Calculated density and volume per atom of crystals of space group P-62m

We calculate the density and volume per atom of 11 crystals of space group P-62m with PBE, using VASP, and collect the values in the table below. Unlike the other columns, the mean atomic mass requires no calculation beyond the formula.

```
crystal   density (g/cm³)  mean atomic mass (u)  volume per atom (Å³)
TaN                 14.03                    97                  11.5
Si5F                 3.08                    27                  14.3
Si5Ge                3.83                    36                  15.4
Zr6InPb2             8.34                   120                  23.8
BeSe5                5.48                    67                  20.4
Si5O                 2.62                    26                  16.5
Mg5SiN2              1.80                    22                  20.5
Zr2B3                3.70                    43                  19.3
Zn2Si3N3             4.04                    32                  13.2
Be5H                 1.69                     8                   7.6
Mo4C3                8.18                    60                  12.2
```

The volume per atom ranges from 7.6 Å³ for Be5H to 23.8 Å³ for Zr6InPb2. In this table, the mean atomic mass and the volume per atom show no clear relation.